Surface energy and work function across films with (11-20) faces that contain nickel

Using VASP 6.6.1 and PBEsol, the surface energy and work function were calculated for 15 films with (11-20) faces that contain nickel, as listed in the table below.

```
crystal            crystal structure   film  surface energy (J/m²)  work function (eV)
CoNiSi4(11-20)                  R-3m  9.4 Å                  1.823                 5.0
Al3Ni(11-20)                    R-3m  7.0 Å                  1.439                 4.3
Al4NiHg(11-20)                  R-3m  6.2 Å                  1.285                 4.5
LaNi2Si(11-20)                  R-3m  4.0 Å                  1.642                 3.8
LiNiSO(11-20)                   P3m1  4.5 Å                  0.898                 5.1
NiSb(11-20)                NiAs type  3.9 Å                  0.942                 4.3
Ce2NiSi3(11-20)                P-6m2  4.0 Å                  1.626                 4.0
NiPdSi4(11-20)                  R-3m  5.9 Å                  1.273                 5.0
Fe2Ni2AsP(11-20)                R-3m  5.6 Å                  1.621                 4.6
In2Ni2Au(11-20)                 P3m1  4.3 Å                  1.117                 4.5
NiSi2(11-20)                   P-3m1  4.3 Å                  1.274                 4.7
Al6Ni(11-20)                    R-3m  7.1 Å                  1.283                 4.2
NiRu(11-20)                     R-3m  6.5 Å                  2.907                 4.7
FeCoNi(11-20)                   P3m1  4.9 Å                  2.681                 4.4
CoNiSi2Ge2(11-20)                R3m  3.9 Å                  1.378                 4.6
```

In this table, the surface energy and the work function show no clear relation. Take LaNi2Si(11-20) and Fe2Ni2AsP(11-20): their surface energy hardly differs (1.642 J/m² versus 1.621 J/m²), yet their work function is 3.8 eV and 4.6 eV.